# Computed values of Poisson's ratio, elastic constant C33, elastic constant C11 and minimum optical phonon frequency, crystals that contain bromine

The table below lists 9 crystals that contain bromine with their Poisson's ratio, elastic constant C33, elastic constant C11 and minimum optical phonon frequency. All values were calculated with PET-OMAD-S in UPET.

```
crystal            Poisson's ratio  C33 (GPa)  C11 (GPa)  min. optical phonon at Γ (cm⁻¹)
Pt2BrN (P-4m2)               0.398      237.5     167.80                             98.7
Ca5Br8Cl2 (P4/n)             0.287       49.0      61.81                             35.5
Ba5Br8Cl2 (P4/n)             0.311       23.4      45.27                             37.6
CsHgIBr2 (P4/mmm)            0.309       50.1      41.88                             10.3
Mg2BrCl3 (P-6m2)             0.387      134.6      38.79                             47.3
KSn2AsBr2 (P-6m2)            0.344       63.0      36.62                             42.7
K5Br2Cl3 (R-3m)              0.286       25.5      28.80                             37.6
K3BrCl2 (I4/mmm)             0.276       38.5      28.13                             38.8
KInBr2 (P-3m1)               0.355       28.9      20.99                             39.5
```

The Poisson's ratio is highest for Pt2BrN (0.398) and lowest for K3BrCl2 (0.276). In most cases, the crystal with the higher Poisson's ratio also has the higher minimum optical phonon frequency. CsHgIBr2 and K3BrCl2 go against this tendency. With a Poisson's ratio of 0.309, CsHgIBr2 is above K3BrCl2 (0.276), while the minimum optical phonon frequency of CsHgIBr2, 10.3 cm⁻¹, is lower than that of K3BrCl2, 38.8 cm⁻¹. If you take only the 5 crystals that contain chlorine, the mean Poisson's ratio is 0.309, compared with 0.351 for the rest.